### Crystals that contain oxygen and their computed effective electron mass and net spin moment per atom

Here we have 9 crystals that contain oxygen. Their effective electron mass and net spin moment per atom were computed with PBE+U, using SIESTA. The structures used here had already been relaxed with PBEsol. The mean atomic mass simply comes from the formula and is not an output of the calculations.

<table>
<tr><th>crystal</th><th>electron mass (mₑ)</th><th>net moment per atom (μB)</th><th>mean atomic mass (u)</th></tr>
<tr><td>MgCr2NiO8 (C2/m)</td><td>2.06</td><td>0.167</td><td>26.2</td></tr>
<tr><td>MgMn2O4 (Fddd)</td><td>0.97</td><td>0.000</td><td>28.3</td></tr>
<tr><td>GaFeP2O6 (R3m)</td><td>1.55</td><td>0.500</td><td>28.4</td></tr>
<tr><td>Cu2SeSO8 (Amm2)</td><td>0.83</td><td>0.167</td><td>30.5</td></tr>
<tr><td>Mn2MoSiO7 (Cm)</td><td>2.22</td><td>0.909</td><td>31.4</td></tr>
<tr><td>TiMn2MoO7 (Cm)</td><td>2.39</td><td>0.909</td><td>33.2</td></tr>
<tr><td>CsLiMn3O6 (C2)</td><td>1.71</td><td>0.273</td><td>36.4</td></tr>
<tr><td>GaFeAs2O6 (R3)</td><td>1.78</td><td>0.500</td><td>37.1</td></tr>
<tr><td>GaFeBi2O6 (R3)</td><td>2.16</td><td>0.500</td><td>64.0</td></tr>
</table>

If you compare crystals two at a time, the one with the larger net spin moment per atom mostly also has the larger effective electron mass. Look at GaFeP2O6 and MgCr2NiO8 to see that the rule is not strict: GaFeP2O6 has a larger net spin moment per atom (0.500 μB against 0.167 μB), but a smaller effective electron mass (1.55 mₑ against 2.06 mₑ).